**Calculated elastic constant C44 and density of crystals that contain vanadium**

Using SevenNet-l3i5 calculations run in SevenNet, the elastic constant C44 and density were determined for 8 crystals that contain vanadium. The results are shown below. These calculations do not settle whether every crystal listed can be made, and some of them have so far existed only on paper.

| crystal | C44 (GPa) | density (g/cm³) |
|---|---|---|
| TiVO4 (I-4m2) | 36 | 3.88 |
| V2ZnAl (P4/mmm) | 90 | 5.71 |
| VCoB2 (I-4m2) | 121 | 6.44 |
| V2Mn (CdI2 type) | 45 | 6.88 |
| Ba2HfVO6 (P4/mmm) | 86 | 7.14 |
| Sc2V2CuIr (P4/mmm) | 43 | 7.57 |
| Ta2NbVC4 (P-6m2) | 73 | 10.27 |
| Ta3V3C2N (P3) | 93 | 10.93 |

No clear relation between the elastic constant C44 and the density is apparent in this table. The elastic constant C44 ranges from 36 GPa for TiVO4 to 121 GPa for VCoB2.